Calculations with PBE, run in CP2K, supply the minimum direct gap, surface energy relative to the bulk and H2, electron affinity and ionisation energy of the 8 films that contain germanium in the table.

| crystal | crystal structure | film | minimum direct gap (eV) | surface energy against bulk and H2 (J/m²) | electron affinity (eV) | ionisation energy (eV) |
|---|---|---|---|---|---|---|
| Si2Ge3Sn(010) | Imm2 | 6.1 Å, H-capped | 1.04 | 0.208 | 3.182 | 4.04 |
| Si3GeSn2(100) | Imm2 | 8.2 Å, H-capped | 0.89 | 0.198 | 3.471 | 4.36 |
| SiGe(11-20) | P-3m1 | 9.9 Å, H-capped | 1.28 | 0.224 | 3.451 | 4.58 |
| SiGe2(100) | C2/m | 6.0 Å, H-capped | 1.49 | 0.239 | 3.150 | 4.61 |
| Ge5Sn(110) | C2/m | 7.9 Å, H-capped | 1.30 | 0.440 | 3.555 | 4.86 |
| Ge3Sn(11-20) | R3m | 4.2 Å, H-capped | 1.88 | 0.334 | 3.386 | 4.95 |
| Si4Ge(100) | C2/m | 5.6 Å, H-capped | 1.89 | 0.191 | 3.205 | 5.08 |
| Si3Ge(010) | P2_1/m | 5.8 Å, H-capped | 2.57 | 0.177 | 2.983 | 5.20 |

At the top of the range in minimum direct gap stands Si3Ge(010) with 2.57 eV. At the bottom stands Si3GeSn2(100) with 0.89 eV. The minimum direct gap and the ionisation energy mostly rise together in this table. Compare Si2Ge3Sn(010) with Si3GeSn2(100): the minimum direct gap of Si2Ge3Sn(010), 1.04 eV, exceeds that of Si3GeSn2(100), 0.89 eV, yet the ionisation energy of Si2Ge3Sn(010), 4.04 eV, is lower than the 4.36 eV of Si3GeSn2(100). The 4 crystals that contain tin have a mean minimum direct gap of 1.28 eV, the others one of 1.81 eV.